# Crystals of space group P4mm that contain selenium and their formation energy, mean nearest-neighbour distance and density

The table below holds 9 crystals of space group P4mm that contain selenium. Its columns give the formation energy, mean nearest-neighbour distance and density. The values come from calculations with rev-vdW-DF2 in VASP. Note the difference in origin: the mean atomic mass is set by the formula, while the other values are calculated.

```
crystal      mean atomic mass (u)  formation energy (eV/atom)  mean nearest-neighbour distance (Å)  density (g/cm³)
Sn4TeSe3                      105                     −0.4140                                 2.93              6.0
CdSnSe2                        97                     −0.2469                                 2.77              5.9
Pb2SeS                        131                     −0.6046                                 3.00              7.8
Ge4TeSe3                       82                     −0.1972                                 2.65              5.6
GeSnSe2                        87                     −0.1752                                 2.76              5.6
Cd3SnTe2Se2                   109                     −0.3745                                 2.89              6.8
Cd2TeSe                       108                     −0.3486                                 2.93              7.0
MgSn5Se6                       91                     −0.4196                                 2.81              5.5
MgCuSe2                        61                     −0.3434                                 2.52              4.4
```

Crystals with a higher mean atomic mass mostly have a higher density as well. This is a tendency, not a strict rule. An exception appears with MgSn5Se6 and Ge4TeSe3. Of the two, MgSn5Se6 has the higher mean atomic mass: 91 u versus 82 u. Its density, however, is lower: 5.5 g/cm³ versus 5.6 g/cm³. Recall the basic relation. Density is mass per atom over volume per atom. For u and Å³, the factor 1.6605 yields g/cm³. Pb2SeS has the highest density here, 7.8 g/cm³. MgCuSe2 has the lowest, 4.4 g/cm³.